The table lists volume per atom, minimum direct gap and density for 10 crystals of space group C2/m that contain sulfur, calculated with r2SCAN in VASP.

<table>
<tr><th>crystal</th><th>volume per atom (Å³)</th><th>minimum direct gap (eV)</th><th>density (g/cm³)</th></tr>
<tr><td>Mg5ZnS6</td><td>17.30</td><td>2.8</td><td>3.034</td></tr>
<tr><td>AlGaS3</td><td>18.91</td><td>2.2</td><td>3.388</td></tr>
<tr><td>ZrHfSn2S8</td><td>23.69</td><td>0.7</td><td>4.461</td></tr>
<tr><td>Mg3Zn2Hg3S8</td><td>20.68</td><td>1.9</td><td>5.330</td></tr>
<tr><td>Ge8Te3Se2S3</td><td>23.67</td><td>0.3</td><td>5.340</td></tr>
<tr><td>Cd4PbS5</td><td>21.48</td><td>1.9</td><td>6.316</td></tr>
<tr><td>SnPb3S4</td><td>26.14</td><td>0.4</td><td>6.896</td></tr>
<tr><td>Pb4SeS3</td><td>27.33</td><td>0.7</td><td>7.624</td></tr>
<tr><td>Pb8Se5S3</td><td>28.39</td><td>0.7</td><td>7.854</td></tr>
<tr><td>Pb4Te2SeS</td><td>31.07</td><td>0.9</td><td>7.984</td></tr>
</table>

Volume per atom and density tend to rise together: where volume per atom is larger, density is usually higher. The tendency does not hold for ZrHfSn2S8 and Cd4PbS5. Despite a larger volume per atom (23.69 Å³ against 21.48 Å³), ZrHfSn2S8 has a lower density, 4.461 g/cm³ against 6.316 g/cm³. Density is the mean atomic mass divided by the volume per atom. With mass in u and volume in Å³, multiplying by 1.6605 gives g/cm³. The highest density in the table belongs to Pb4Te2SeS (7.984 g/cm³), the lowest to Mg5ZnS6 (3.034 g/cm³). The 5 crystals that contain lead have a mean density of 7.335 g/cm³. The others average 4.311 g/cm³.